# Computed degree of spin polarisation near the Fermi level and formation energy for crystals of space group Pm

Here we summarize PBEsol calculations in GPAW 26.7.0 of the degree of spin polarisation near the Fermi level and formation energy for 18 crystals of space group Pm.

| crystal | degree of spin polarisation (%) | formation energy (eV/atom) |
|---|---|---|
| Co3Ag3Sn2 | 56.96 | 0.2175 |
| MnFe4Co3 | 0.74 | 0.0407 |
| Fe3Co5 | 47.50 | 0.0257 |
| Fe4CoNi | 34.42 | 0.0239 |
| Fe3Pd5 | 51.80 | −0.0156 |
| CoNi3Cu2Sn2 | 12.75 | −0.0924 |
| Fe2CuPtB4 | 4.10 | −0.1294 |
| VMnBi2Br2 | 13.10 | −0.1497 |
| Al2Ni2Cu3Pt3 | 31.54 | −0.2124 |
| Fe2NiPdB4 | 22.72 | −0.2672 |
| Co2NiRuGe4 | 25.69 | −0.2977 |
| Fe2CoPdB4 | 56.92 | −0.3010 |
| Co3Pd3Si2Ge | 45.60 | −0.4091 |
| Fe3CoB4 | 74.09 | −0.4285 |
| MnAl5Co2CuPt | 1.66 | −0.5150 |
| Co3IrSi3Ge | 22.29 | −0.5360 |
| CdCo3O4 | 70.55 | −0.6442 |
| MnAl5Co2PtIr | 41.06 | −0.6534 |

In this table, Fe3CoB4 has the highest degree of spin polarisation near the Fermi level, at 74.09 %, and MnFe4Co3 the lowest, at 0.74 %. Knowing the formation energy of a crystal here tells you little about its degree of spin polarisation near the Fermi level. The mean degree of spin polarisation near the Fermi level is 12.51 % for the 4 crystals that contain copper and 40.25 % for all others.